# The minimum direct gaps of crystals of space group P3m1

For this table we took 19 crystals of space group P3m1 and ran G0W0@PBE calculations in ABINIT 10.8.3 to get their minimum direct gaps. Keep in mind where the structures come from. They were relaxed earlier with PBE. A note on the mass column. No calculation is needed for it. It comes from the chemical formula alone.

| crystal | minimum direct gap (eV) | mean atomic mass (u) |
|---|---|---|
| LiAlO2 | 4.17 | 16.48 |
| SiC | 3.11 | 20.05 |
| ScBN2 | 3.04 | 20.95 |
| ZnBeO2 | 3.96 | 26.60 |
| ZnSiN2 | 1.55 | 30.37 |
| Al3AsP2 | 3.02 | 36.30 |
| Al2AsP | 2.58 | 39.96 |
| Mg3Se2S | 3.89 | 43.82 |
| MgZn2SeS2 | 2.58 | 49.69 |
| SiGe | 1.33 | 50.36 |
| AlInP2 | 2.20 | 50.94 |
| Al2GaAs3 | 1.45 | 58.08 |
| AlIn2P3 | 1.69 | 58.26 |
| LiYTeO | 1.41 | 59.86 |
| AlInAsP | 1.10 | 61.92 |
| Zn3TeSeS | 0.84 | 72.46 |
| Zn2TeSe | 0.99 | 84.33 |
| Sr3SnSe | 0.97 | 92.11 |
| CdPb2SeS2 | 1.14 | 111.65 |

Now compare minimum direct gap and mean atomic mass. Crystals with a larger minimum direct gap mostly have a lower mean atomic mass. This is a tendency, not a strict rule. The trend does not hold for every pair. Compare MgZn2SeS2 with ZnSiN2. The minimum direct gap of MgZn2SeS2 is 2.58 eV, that of ZnSiN2 is 1.55 eV. But the mean atomic mass of MgZn2SeS2 is higher, at 49.69 u against 30.37 u. In this table, 3 crystals contain tellurium. Their mean minimum direct gap is 1.08 eV. The remaining crystals average 2.36 eV. In this set, LiAlO2 has the largest minimum direct gap: 4.17 eV. Zn3TeSeS lies at the other end, with 0.84 eV.